## Crystals that contain zinc and their calculated transverse speed of sound, elastic constant C11 and band gap

Calculations with PBEsol+D3 in SIESTA 5.4.2 supply the transverse speed of sound, elastic constant C11 and band gap of the 12 crystals that contain zinc shown below.

```
crystal       structure  transverse speed of sound (km/s)  C11 (GPa)  band gap (eV)
ZnCdTe2             R3m                               1.7         77          0.903
Zn4TeSe3          P-43m                               2.0         87          1.233
Zn3Te2S           I-4m2                               2.1        109          1.317
CdZnS2              R3m                               2.2        111          1.525
Zn4TeS3            P3m1                               2.3        114          0.408
ZnS         zinc blende                               3.0        131          2.432
LiZnP      half-Heusler                               3.8        132          1.171
ZnO            P4_2/mnm                               2.3        146          1.000
ZnIn2O4          spinel                               3.0        218          1.275
LiZnN      half-Heusler                               4.0        262          0.811
ZnGa2O4          spinel                               3.6        265          2.578
ZnIn2SnO6            R3                               3.0        283          1.023
```

The highest elastic constant C11 in the table belongs to ZnIn2SnO6 (283 GPa). The lowest is that of ZnCdTe2 (77 GPa). Crystals with a higher elastic constant C11 tend, on the whole, to have a higher transverse speed of sound as well. Compare ZnIn2SnO6 and LiZnP: the elastic constant C11 is higher for ZnIn2SnO6 (283 GPa against 132 GPa), whereas the transverse speed of sound of ZnIn2SnO6 is lower (3.0 km/s against 3.8 km/s). This does not follow the tendency. A mean elastic constant C11 of 228 GPa is found for the 4 crystals that contain oxygen, and one of 128 GPa for all other crystals in the table.